Crystals that contain aluminium compared by mean nearest-neighbour distance and bulk modulus

For 11 crystals that contain aluminium we calculated the mean nearest-neighbour distance and bulk modulus with PET-OMAD-S+D3(BJ), running UPET 0.3.1, and the results are summarised below. Unlike the other columns, the mean atomic mass comes straight from the formula rather than from the calculations.

```
crystal	mean nearest-neighbour distance (Å)	mean atomic mass (u)	bulk modulus (GPa)
AlIn2Sb3 (C222_1)	2.689	103.7	49
AlIn3As4 (Pmm2)	2.522	83.9	62
AlIn2As3 (C222)	2.500	80.2	63
AlGaInAs3 (Imm2)	2.466	72.7	66
AlB2Sb3 (C222_1)	2.321	69.0	83
Al2SbAs (F-43m)	2.502	62.7	60
AlGa2As2P (I-4m2)	2.388	57.9	76
YAlGa2N4 (Pm)	1.930	38.9	163
Sc2AlInN4 (C2/m)	2.139	36.0	207
ScAl4GaIn2N8 (Cm)	1.925	35.3	175
YSc2AlN4 (Cccm)	2.173	32.7	207
```

Averaged over the 4 crystals that contain nitrogen, the bulk modulus is 188 GPa. For the others it is 66 GPa. The bulk modulus generally runs against the mean nearest-neighbour distance: where one is larger, the other is usually lower. Compare YSc2AlN4 and YAlGa2N4: 2.173 Å against 1.930 Å for the mean nearest-neighbour distance, but 207 GPa against 163 GPa for the bulk modulus, so the bulk modulus of YSc2AlN4 is higher despite its larger mean nearest-neighbour distance.